## Calculated minimum optical phonon frequency, maximum zone-centre phonon frequency without LO shift and volume per atom, crystals of three elements

This table holds minimum optical phonon frequency, maximum zone-centre phonon frequency without LO shift and volume per atom of 15 crystals of three elements. None of it is measured. I calculated everything with PBE in VASP. The mean atomic mass column comes straight from the formula.

| crystal | structure | mean atomic mass (u) | min. optical phonon at Γ (cm⁻¹) | max. phonon at Γ, no LO shift (cm⁻¹) | volume per atom (Å³) |
|---|---|---|---|---|---|
| GeSnTe2 | Cm | 111.63 | 61 | 146 | 30.75 |
| Zn2GaNi | P4/mmm | 64.79 | 46 | 216 | 14.44 |
| NaAgO | half-Heusler | 48.95 | 101 | 224 | 15.42 |
| Ca2PbP2 | P-4m2 | 69.86 | 79 | 227 | 26.90 |
| Cu2PdSn | P-6m2 | 88.06 | 72 | 260 | 17.40 |
| TaTl3Se4 | I-43m | 138.75 | 26 | 265 | 32.79 |
| V2FePd | P4/mmm | 66.04 | 66 | 297 | 12.99 |
| MgZnCl4 | Cmmm | 38.58 | 27 | 318 | 22.29 |
| Al5GaSb6 | P3m1 | 77.93 | 30 | 319 | 30.21 |
| Ca2NF | P-3m1 | 28.29 | -56 | 503 | 16.13 |
| HfTi2N3 | P-3m1 | 52.71 | 139 | 550 | 10.34 |
| YSc4N5 | C2/m | 33.88 | 174 | 600 | 12.19 |
| Li6TeO6 | R-3 | 20.40 | 173 | 682 | 10.18 |
| HfGeO4 | P-4m2 | 52.52 | 31 | 708 | 10.85 |
| Si3SnO8 | Immm | 27.58 | -125 | 887 | 9.17 |

A higher mean atomic mass tends to go with a larger volume per atom, though not in every case. Compare V2FePd and MgZnCl4. The mean atomic mass of V2FePd is higher (66.04 u against 38.58 u), but its volume per atom, 12.99 Å³, is smaller than that of MgZnCl4, 22.29 Å³. The volume per atom is largest for TaTl3Se4, with 32.79 Å³, and smallest for Si3SnO8, with 9.17 Å³. The 4 crystals that contain oxygen have a mean volume per atom of 11.40 Å³. The others average 20.58 Å³.

Negative values in the table stand for imaginary frequencies. Where one appears, I take the structure to be unstable in this form.